**Density of states near the Fermi level, surface energy and work function of films with (110) faces that contain nitrogen**

The table that follows gathers 14 films with (110) faces that contain nitrogen together with their density of states near the Fermi level, surface energy and work function. The values are not measured but calculated, with PBE as implemented in CP2K.

| crystal | crystal structure | film | DOS within 0.2 eV of the Fermi level (states/eV per atom) | surface energy (J/m²) | work function (eV) |
|---|---|---|---|---|---|
| MgHf2IN3(110) | P4/mmm | 9.0 Å | 0.255 | 0.5 | 4.507 |
| LuTiN2(110) | P4/mmm | 8.9 Å | 0.244 | 0.9 | 2.234 |
| ZrTiN2(110) | P4/mmm | 8.9 Å | 0.489 | 1.3 | 2.337 |
| HfTi3N4(110) | P4/mmm | 10.9 Å | 0.397 | 1.3 | 2.616 |
| ZrNbCN(110) | P4/mmm | 4.6 Å | 0.422 | 1.3 | 2.894 |
| VN(110) | zinc blende | 10.8 Å | 0.837 | 1.4 | 4.617 |
| Ti2CN(110) | P4/mmm | 8.5 Å | 0.252 | 1.4 | 3.563 |
| ZrHfCN(110) | P4/mmm | 9.2 Å | 0.199 | 1.5 | 3.125 |
| HfTiCN(110) | P4/mmm | 11.1 Å | 0.244 | 1.6 | 3.159 |
| Hf2TiN3(110) | I4/mmm | 4.5 Å | 0.477 | 1.6 | 2.410 |
| TiN(110) | rock salt | 9.0 Å | 0.402 | 2.6 | 3.094 |
| ZrN(110) | rock salt | 6.4 Å | 0.471 | 2.7 | 2.950 |
| WMoN(110) | I4_1md | 7.5 Å | 0.621 | 2.7 | 4.284 |
| Ti2N(110) | I4_1/amd | 5.9 Å | 1.014 | 2.7 | 2.942 |

The largest work function in the table belongs to VN(110) and the smallest to LuTiN2(110). I have looked for a pattern linking work function and surface energy in these data and found none that is clear. Averaged over the 8 crystals that contain titanium, the work function is 2.794 eV. For the remaining crystals the mean is 3.729 eV.